### Calculated volume per atom, longitudinal speed of sound and Debye temperature of crystals of two elements

The table lists the volume per atom, longitudinal speed of sound and Debye temperature of 12 crystals of two elements, calculated with PW91 in SIESTA 5.4.2.

```
crystal    structure  volume per atom (Å³)  longitudinal speed of sound (km/s)  elastic Debye temperature (K)
CdTe     zinc blende                 36.24                                3.28                            157
SrCl2       fluorite                 29.12                                4.27                            233
SnSe       rock salt                 28.47                                3.91                            243
LaS        rock salt                 25.77                                4.93                            304
ZrCu       CsCl type                 17.27                                4.75                            264
Ge5C3          P-43m                 15.11                                6.44                            541
TaRu3     Cu3Au type                 14.90                                5.84                            420
PdSi       CsCl type                 14.66                                4.63                            226
Li3As          Fm-3m                 14.64                                5.36                            452
HfC        rock salt                 12.59                                6.24                            541
TiN        rock salt                  9.65                                9.97                            920
NbH2        fluorite                  7.91                                6.47                            565
```

Ranking the crystals by volume per atom and by longitudinal speed of sound gives broadly opposite orders, with a larger volume per atom usually meaning a lower longitudinal speed of sound. Ge5C3 departs from this tendency: its volume per atom is larger than that of Li3As (15.11 Å³ against 14.64 Å³), yet its longitudinal speed of sound is higher (6.44 km/s against 5.36 km/s). Of all entries, CdTe reaches the largest volume per atom (36.24 Å³), while NbH2 shows the smallest (7.91 Å³).